Distance to the site's neighbours, maximum gap near the Fermi level and maximum atomic spin moment across vanadium-doped crystals

Below are 12 vanadium-doped crystals with their distance to the site's neighbours, maximum gap near the Fermi level and maximum atomic spin moment, each calculated with PBE using VASP 6.6.1.

```
crystal	crystal structure	defect	mean distance to neighbours (Å)	max. gap near the Fermi level (eV)	max. spin moment of an atom (μB)
NaCrSe2	R-3m	V-doped, cell of 28 atoms	2.5940	0.4	3.016
HfGeO4	I4_1/a	V-doped, cell of 24 atoms	2.1275	1.1	1.014
BaZrO3	cubic perovskite	V-doped, cell of 40 atoms	2.0115	1.7	0.932
ZrSiC2	P3m1	V-doped, cell of 32 atoms	2.0081	1.0	0.116
Zr3HfO8	Immm	V-doped, cell of 24 atoms	2.0078	1.2	0.987
BaSrTi2O6	Imm2	V-doped, cell of 40 atoms	1.9767	1.6	0.790
SnO2	P4_2/mnm	V-doped, cell of 24 atoms	1.9763	0.8	0.966
ZnWO4	P2/c	V-doped, cell of 24 atoms	1.9407	2.4	0.119
ZrSi5N8	I-4	V-doped, cell of 28 atoms	1.9011	1.1	0.870
HgWTeO6	P-42_1m	V-doped, cell of 36 atoms	1.8348	1.8	0.737
Li4TiO4	Cmcm	V-doped, cell of 36 atoms	1.8148	3.3	0.877
SnSiO4	P2	V-doped, cell of 36 atoms	1.7675	2.8	0.682
```

Where the maximum gap near the Fermi level is larger, the distance to the site's neighbours is mostly smaller. One exception: V-doped BaZrO3 has a larger maximum gap near the Fermi level than V-doped SnO2 (1.7 eV against 0.8 eV), while its distance to the site's neighbours is larger (2.0115 Å against 1.9763 Å). The tendency also fails for V-doped BaSrTi2O6 and V-doped ZrSi5N8. Although the maximum gap near the Fermi level of V-doped BaSrTi2O6 is larger (1.6 eV against 1.1 eV), its distance to the site's neighbours is larger (1.9767 Å against 1.9011 Å for V-doped ZrSi5N8). The distance to the site's neighbours ranges from 1.7675 Å for V-doped SnSiO4 to 2.5940 Å for V-doped NaCrSe2.